Using the unnamed code, the bulk modulus and density of the 13 crystals of space group I4mm collected in this table were computed with PBEsol.

| crystal | bulk modulus (GPa) | density (g/cm³) |
|---|---|---|
| BaSr2CaSb2O | 38.02 | 4.8 |
| SrCuGe3 | 72.68 | 6.3 |
| ZrTiVN3 | 279.25 | 6.4 |
| SrAgGe3 | 66.64 | 6.4 |
| BaCuGe3 | 69.80 | 6.8 |
| Fe2SiGe3 | 151.10 | 7.3 |
| BaIn2AuGe | 58.28 | 8.4 |
| TaNbMoC3 | 336.74 | 10.5 |
| Ta4Se3SN4 | 203.74 | 10.8 |
| TiTaWC3 | 331.62 | 12.0 |
| AlNiPt | 207.13 | 12.1 |
| HfTaNbN3 | 310.98 | 12.6 |
| Ta4Cr3RuN4 | 325.68 | 13.0 |

In most cases, a higher bulk modulus goes together with a higher density. An exception is ZrTiVN3: its bulk modulus (279.25 GPa) is higher than that of BaIn2AuGe (58.28 GPa), yet its density, 6.4 g/cm³, is lower than that of BaIn2AuGe (8.4 g/cm³). Among these crystals, TaNbMoC3 has the highest bulk modulus, 336.74 GPa, and BaSr2CaSb2O the lowest bulk modulus, 38.02 GPa.